This table contains 18 crystals that contain aluminium. Their minimum direct gaps were computed with PBEsol in FLEUR. Before the present calculations, all structures had been relaxed using PBE. No calculation is involved in the mean atomic mass, which is given by the formula of each crystal.

```
crystal,structure,minimum direct gap (eV),mean atomic mass (u)
LaYAl2O6,R32,4.522,37.78
AlB2N3,Cmc2_1,4.256,15.10
AlN,P6_3/mmc,3.140,20.49
ScAlN2,R3m,3.063,24.99
AlP,zinc blende,2.987,28.98
YScAl2N4,Pm,2.562,30.48
ScAlN2,R-3m,2.492,24.99
Al3GaS6,R3,2.030,34.30
ScAl3N4,Pm-3m,1.998,22.74
Al3As2P,I-4m2,1.739,43.63
SrTiAl2O6,I-42m,1.651,28.54
YAlGaN3,Imm2,1.324,37.94
Al3BAs4,P-43m,1.051,48.93
Sc2AlInN4,Cmmm,0.875,35.97
AlIn4P5,Imm2,0.757,64.11
Al3InSb4,Amm2,0.620,85.35
NbAlSn2O6,P4/mmm,0.556,45.33
InAlN2,R3m,0.473,42.45
```

Among the crystals listed, LaYAl2O6 has the largest minimum direct gap, at 4.522 eV, and InAlN2 the smallest, at 0.473 eV. A general tendency is observed for the mean atomic mass to fall as the minimum direct gap rises. One departure is seen for LaYAl2O6, whose minimum direct gap of 4.522 eV is larger than the 1.998 eV of ScAl3N4, while its mean atomic mass of 37.78 u is higher than the 22.74 u of ScAl3N4. Al3As2P and Sc2AlInN4 constitute a further case that runs counter to the tendency. The minimum direct gap is larger for Al3As2P, at 1.739 eV versus 0.875 eV, whereas the mean atomic mass is higher for Al3As2P (43.63 u) than for Sc2AlInN4 (35.97 u). The 4 crystals that contain indium have a mean minimum direct gap of 0.681 eV, against 2.384 eV for the remaining ones. These results do not indicate whether every crystal listed can be made, and some of the crystals exist only on paper.